Crystals that contain aluminium: volume per atom, shear modulus and density

Below are the volume per atom, shear modulus and density of 6 crystals that contain aluminium. All values come from PBEsol+D3(BJ) calculations run in VASP.

| crystal | structure | volume per atom (Å³) | shear modulus (GPa) | density (g/cm³) |
|---|---|---|---|---|
| Al4AsP3 | P-43m | 20.5 | 44.11 | 2.8 |
| AlSb | zinc blende | 28.5 | 28.81 | 4.3 |
| Al4As3P | P-43m | 21.7 | 41.07 | 3.5 |
| Al4SbAs3 | P-43m | 23.8 | 36.22 | 4.0 |
| LaAl2SbO6 | P4/mmm | 10.3 | 136.94 | 6.6 |
| Al4As3P | Amm2 | 21.7 | 41.08 | 3.5 |

The highest shear modulus in the table belongs to LaAl2SbO6 (136.94 GPa), and the lowest to AlSb (28.81 GPa). On the whole, the shear modulus goes down as the volume per atom goes up: where the volume per atom is larger, the shear modulus is mostly lower.